# Summary of effective hole mass, effective electron mass and band gap across crystals of space group R3m

You'll find 12 crystals of space group R3m listed below together with their effective hole mass, effective electron mass and band gap, each calculated with PBEsol using VASP 6.6.1. Band gaps calculated with PBEsol are usually smaller than measured ones.

| crystal | hole mass (mₑ) | electron mass (mₑ) | band gap (eV) |
|---|---|---|---|
| Zn3HgPbS5 | 0.60 | 0.61 | 0.58 |
| Zn3CdSeS3 | 0.34 | 0.14 | 1.43 |
| Sc3GaInN5 | 0.58 | 0.52 | 1.03 |
| AlGa4As3P2 | 0.16 | 0.09 | 0.87 |
| CrAgS2 | 0.75 | 0.65 | 0.49 |
| Ba3VMnO8 | 3.73 | 1.87 | 1.12 |
| Al7Sb2As4P | 0.25 | 0.34 | 0.45 |
| Mg2Zn2SeS3 | 0.40 | 0.18 | 1.75 |
| MgZn3Se4 | 0.27 | 0.11 | 1.38 |
| ZnBe2Cd2Te5 | 0.27 | 0.12 | 1.22 |
| CsRbLiInCl6 | 1.53 | 0.70 | 3.34 |
| MgZn2CdS4 | 0.50 | 0.17 | 1.59 |

If you compare two crystals, the one with the larger effective hole mass usually has the larger effective electron mass as well. The trend breaks down for Zn3CdSeS3 and Al7Sb2As4P. Although Zn3CdSeS3 has the larger effective hole mass of the two (0.34 mₑ and 0.25 mₑ), its effective electron mass is smaller than that of Al7Sb2As4P (0.14 mₑ and 0.34 mₑ). Of all the crystals here, Ba3VMnO8 has the largest effective electron mass (1.87 mₑ) and AlGa4As3P2 the smallest (0.09 mₑ). The 6 crystals that contain zinc have a mean effective electron mass of 0.22 mₑ, compared with 0.70 mₑ for the rest.